Films that contain oxygen: ionisation energy, minimum direct gap and electron affinity

Below are the ionisation energy, minimum direct gap and electron affinity of 6 films that contain oxygen, all computed with LAK using VASP 6.6.1. Structures come from an earlier relaxation with LDA.

| crystal | crystal structure | film | ionisation energy (eV) | minimum direct gap (eV) | electron affinity (eV) |
|---|---|---|---|---|---|
| NaCNO(11-20) | R3m | 3.5 Å | 6.90 | 5.6 | 1.467 |
| ZrSi3O8(100) | Cmmm | 8.9 Å | 7.08 | 2.7 | 4.349 |
| HfSnO4(100) | Cmmm | 13.4 Å | 7.77 | 2.4 | 5.610 |
| CaZrO3(11-20) | P3m1 | 7.1 Å | 4.78 | 4.0 | 0.905 |
| Ta2O5(001) | C2/m | 13.8 Å | 6.72 | 3.0 | 3.909 |
| TaNO(001) | P2_1/c | 10.1 Å | 7.18 | 2.3 | 4.919 |

The largest minimum direct gap belongs to NaCNO(11-20) at 5.6 eV, the smallest minimum direct gap to TaNO(001) at 2.3 eV. Where the electron affinity is larger, the minimum direct gap is usually smaller. NaCNO(11-20) goes against this: its electron affinity is larger than that of CaZrO3(11-20) (1.467 eV against 0.905 eV), yet its minimum direct gap is larger (5.6 eV against 4.0 eV).